## Calculated net spin moments per atom of crystals of space group Pm

Below are 6 crystals of space group Pm. Their net spin moments per atom were calculated with r2SCAN. The program was the unnamed code. The atomic positions and cells had already been relaxed with PBEsol. The mean atomic mass was not calculated. It is taken from the formula.

| crystal | mean atomic mass (u) | net moment per atom (μB) |
|---|---|---|
| MnFe2Ni6Pd3 | 69.84 | 1.293 |
| Hf3Nb2Cr3N8 | 61.83 | 0.434 |
| MnRhB2P2 | 40.24 | 0.372 |
| Ti2VWO8 | 38.21 | 0.174 |
| HfVN2F2 | 49.24 | 0.167 |
| VSiN2F2 | 24.17 | 0.167 |

Take the 3 crystals that contain vanadium. Their net spin moments per atom average 0.169 μB. The remaining crystals average 0.700 μB. As a rule, a higher mean atomic mass goes with a larger net spin moment per atom in this table. Compare HfVN2F2 with Ti2VWO8. HfVN2F2 has a mean atomic mass of 49.24 u, Ti2VWO8 one of 38.21 u. Still, HfVN2F2 has a smaller net spin moment per atom, with 0.167 μB against 0.174 μB.